Each of the 17 crystals that contain sodium below appears with its density and volume per atom. The values come from calculations with SCAN in VASP 6.6.1.

```json
[
  {"crystal": "NaBi", "structure": "P4/mmm", "density (g/cm³)": 6.95, "volume per atom (Å³)": 27.724},
  {"crystal": "Na2PbO2", "structure": "C2/c", "density (g/cm³)": 5.00, "volume per atom (Å³)": 18.958},
  {"crystal": "Na2Li4HgPb", "structure": "P4/mmm", "density (g/cm³)": 4.92, "volume per atom (Å³)": 20.297},
  {"crystal": "NaSb", "structure": "P4/mmm", "density (g/cm³)": 4.75, "volume per atom (Å³)": 25.309},
  {"crystal": "KNaNb2O6", "structure": "Pmm2", "density (g/cm³)": 4.41, "volume per atom (Å³)": 12.951},
  {"crystal": "NaAs", "structure": "P4/mmm", "density (g/cm³)": 4.15, "volume per atom (Å³)": 19.567},
  {"crystal": "BaNa2SiSe4", "structure": "I-42m", "density (g/cm³)": 3.93, "volume per atom (Å³)": 27.877},
  {"crystal": "NaI", "structure": "rock salt", "density (g/cm³)": 3.76, "volume per atom (Å³)": 33.132},
  {"crystal": "Na2Be2SbAs", "structure": "P-6m2", "density (g/cm³)": 3.47, "volume per atom (Å³)": 20.817},
  {"crystal": "NaReS4", "structure": "I4_1/amd", "density (g/cm³)": 3.38, "volume per atom (Å³)": 27.644},
  {"crystal": "NaScF4", "structure": "R-3m", "density (g/cm³)": 3.35, "volume per atom (Å³)": 11.893},
  {"crystal": "NaBr", "structure": "rock salt", "density (g/cm³)": 3.33, "volume per atom (Å³)": 25.669},
  {"crystal": "KNaTe", "structure": "half-Heusler", "density (g/cm³)": 2.70, "volume per atom (Å³)": 38.948},
  {"crystal": "NaP", "structure": "P4/mmm", "density (g/cm³)": 2.58, "volume per atom (Å³)": 17.350},
  {"crystal": "Na2O", "structure": "antifluorite", "density (g/cm³)": 2.50, "volume per atom (Å³)": 13.743},
  {"crystal": "NaLiCl2", "structure": "P4/mmm", "density (g/cm³)": 2.19, "volume per atom (Å³)": 19.146},
  {"crystal": "NaPCO", "structure": "R3m", "density (g/cm³)": 1.73, "volume per atom (Å³)": 19.704}
]
```

At the top of the range in density stands NaBi with 6.95 g/cm³. At the bottom stands NaPCO with 1.73 g/cm³. The volume per atom and the density show no clear relation in this table. The density follows from two quantities, the mean atomic mass and the volume per atom. Dividing the first, in u, by the second, in Å³, and multiplying by 1.6605 yields g/cm³. Na2PbO2 and NaLiCl2 have nearly the same volume per atom, 18.958 Å³ and 19.146 Å³, but their density differs clearly: 5.00 g/cm³ against 2.19 g/cm³. These calculations leave open whether every crystal listed here can be made. Some exist only on paper.